We calculated the densities of states near the Fermi level of 13 crystals of space group P6/mmm. The method was LAK, and the program was VASP 6.6.1. The structures used here come from an earlier relaxation with PBE. Note one point about the mean atomic mass. It is taken from the formula, not calculated.

| crystal | mean atomic mass (u) | DOS within 0.2 eV of the Fermi level (states/eV per atom) |
|---|---|---|
| CaZn5 | 61.16 | 0.31 |
| AgSn2 | 115.10 | 0.38 |
| CaCu5 | 59.63 | 0.40 |
| BaP2 | 66.43 | 0.42 |
| AgBi2 | 175.28 | 0.43 |
| BaAs2 | 95.72 | 0.47 |
| AgPb2 | 174.09 | 0.48 |
| ScCo3B2 | 40.56 | 0.54 |
| YCo3B2 | 47.89 | 0.54 |
| LuCo3B2 | 62.23 | 0.55 |
| CaPt5 | 169.25 | 0.56 |
| BaSb2 | 126.95 | 0.61 |
| GdCo5 | 75.32 | 1.16 |

The density of states near the Fermi level does not follow the mean atomic mass in any clear way here. The series BaP2 0.42 states/eV per atom, BaAs2 0.47 states/eV per atom, BaSb2 0.61 states/eV per atom replaces one element by heavier members of its group. The density of states near the Fermi level rises each time.